# Computed outward shift of the neighbours, maximum shift of a host atom, defect formation energy and gap between filled and empty levels of point defects in crystals that contain yttrium

The table lists the outward shift of the neighbours, maximum shift of a host atom, defect formation energy and gap between filled and empty levels of 14 point defects in crystals that contain yttrium. All values were calculated with PBEsol in VASP.

```json
[
  {"crystal": "LaYAl2O6", "crystal structure": "R32", "defect": "La-on-Y antisite, cell of 40 atoms", "mean outward shift of neighbours (Å)": 0.111, "max. shift of a host atom (Å)": 0.111, "defect formation energy (eV)": -0.068, "gap between filled and empty levels (eV)": 4.401},
  {"crystal": "YPtSb", "crystal structure": "half-Heusler", "defect": "Pt vacancy, cell of 23 atoms", "mean outward shift of neighbours (Å)": -0.065, "max. shift of a host atom (Å)": 0.170, "defect formation energy (eV)": 1.674, "gap between filled and empty levels (eV)": 0.212},
  {"crystal": "YSc4N5", "crystal structure": "R-3m", "defect": "N vacancy (site 3 of 3), cell of 29 atoms", "mean outward shift of neighbours (Å)": 0.112, "max. shift of a host atom (Å)": 0.112, "defect formation energy (eV)": 3.219, "gap between filled and empty levels (eV)": 0.000},
  {"crystal": "Y4AlInN6", "crystal structure": "P3m1", "defect": "In-on-Y antisite (site 4 of 4), cell of 36 atoms", "mean outward shift of neighbours (Å)": -0.020, "max. shift of a host atom (Å)": 0.163, "defect formation energy (eV)": 3.909, "gap between filled and empty levels (eV)": 1.052},
  {"crystal": "Y3Sc2InN6", "crystal structure": "Pmm2", "defect": "In-on-Y antisite (site 3 of 3), cell of 24 atoms", "mean outward shift of neighbours (Å)": 0.003, "max. shift of a host atom (Å)": 0.069, "defect formation energy (eV)": 3.964, "gap between filled and empty levels (eV)": 0.817},
  {"crystal": "YClO", "crystal structure": "P4/nmm", "defect": "Cl vacancy, cell of 23 atoms", "mean outward shift of neighbours (Å)": -0.032, "max. shift of a host atom (Å)": 0.149, "defect formation energy (eV)": 4.096, "gap between filled and empty levels (eV)": 0.367},
  {"crystal": "YInO3", "crystal structure": "R32", "defect": "O vacancy (site 2 of 2), cell of 29 atoms", "mean outward shift of neighbours (Å)": -0.045, "max. shift of a host atom (Å)": 0.200, "defect formation energy (eV)": 4.344, "gap between filled and empty levels (eV)": 1.228},
  {"crystal": "YNiSb", "crystal structure": "half-Heusler", "defect": "Sb vacancy, cell of 23 atoms", "mean outward shift of neighbours (Å)": 0.153, "max. shift of a host atom (Å)": 0.153, "defect formation energy (eV)": 4.510, "gap between filled and empty levels (eV)": 0.000},
  {"crystal": "YScSi2O7", "crystal structure": "C2", "defect": "O vacancy (site 2 of 4), cell of 32 atoms", "mean outward shift of neighbours (Å)": -0.207, "max. shift of a host atom (Å)": 0.208, "defect formation energy (eV)": 6.080, "gap between filled and empty levels (eV)": 2.878},
  {"crystal": "YTaO4", "crystal structure": "I-4m2", "defect": "O vacancy (next to 1 Ta and 2 Y), cell of 29 atoms", "mean outward shift of neighbours (Å)": -0.031, "max. shift of a host atom (Å)": 0.108, "defect formation energy (eV)": 6.469, "gap between filled and empty levels (eV)": 0.000},
  {"crystal": "Y2Sc2InN5", "crystal structure": "C2/m", "defect": "Y vacancy, cell of 29 atoms", "mean outward shift of neighbours (Å)": 0.152, "max. shift of a host atom (Å)": 0.186, "defect formation energy (eV)": 8.900, "gap between filled and empty levels (eV)": 0.000},
  {"crystal": "Y2GaN3", "crystal structure": "P3m1", "defect": "Y vacancy (site 1 of 4), cell of 35 atoms", "mean outward shift of neighbours (Å)": 0.427, "max. shift of a host atom (Å)": 0.990, "defect formation energy (eV)": 9.919, "gap between filled and empty levels (eV)": 0.000},
  {"crystal": "YVO4", "crystal structure": "I4_1/amd", "defect": "V vacancy, cell of 35 atoms", "mean outward shift of neighbours (Å)": -0.454, "max. shift of a host atom (Å)": 1.746, "defect formation energy (eV)": 12.236, "gap between filled and empty levels (eV)": 0.751},
  {"crystal": "YSc3O6", "crystal structure": "R3", "defect": "Y vacancy, cell of 39 atoms", "mean outward shift of neighbours (Å)": 0.283, "max. shift of a host atom (Å)": 0.334, "defect formation energy (eV)": 12.511, "gap between filled and empty levels (eV)": 0.060}
]
```

The defect formation energy was highest for the Y vacancy in YSc3O6 and lowest for the La-on-Y antisite in LaYAl2O6, with values of 12.511 eV and −0.068 eV. Where the defect formation energy was higher, the maximum shift of a host atom was mostly larger too. Not every pair followed it. The O vacancy in YTaO4 had a higher defect formation energy than the Pt vacancy in YPtSb (6.469 eV against 1.674 eV), but a maximum shift of a host atom of 0.108 Å, which was smaller than the 0.170 Å of the Pt vacancy in YPtSb.

The energies listed are for neutral defects, taking the pure elements as the source and sink of exchanged atoms.